Calculations with PBEsol in Quantum ESPRESSO supplied the formation energies for the 16 crystals of space group Cm listed here. The mean atomic mass is included for reference. It depends only on the formula and not on any calculation.

```
crystal       mean atomic mass (u)  formation energy (eV/atom)
Sc2Nb2CuAu                    89.4                       -0.13
AlIn4Sb2As3                   95.5                       -0.16
Ge3Sn2Te4Se                  104.5                       -0.18
Ga4Sb2AsP                     78.5                       -0.21
Al2Ga3Sb3P2                   69.0                       -0.23
Al3AsPN                       33.5                       -0.53
Pt8Si5Ge3                    119.9                       -0.64
NiPdPt6Si8                    97.5                       -0.70
Zr2HfSi2GeN8                  43.0                       -1.03
Zr2HfMoN4                     64.1                       -1.31
ZnSnO3                        46.4                       -1.45
YSc3AlInN6                    37.5                       -1.47
ScAl3N4                       22.7                       -1.50
Mn2MoSiO7                     31.4                       -2.03
La4B2NO4                      59.6                       -2.29
MgSiO3                        20.1                       -2.58
```

Among these crystals, Sc2Nb2CuAu has the highest formation energy, at -0.13 eV/atom, and MgSiO3 the lowest, at -2.58 eV/atom. As a rule, though not without exceptions, the formation energy rises with the mean atomic mass. One departure from the rule concerns Pt8Si5Ge3 and Sc2Nb2CuAu. Although Pt8Si5Ge3 has the higher mean atomic mass (119.9 u, compared with 89.4 u), its formation energy of -0.64 eV/atom is lower than the -0.13 eV/atom of Sc2Nb2CuAu.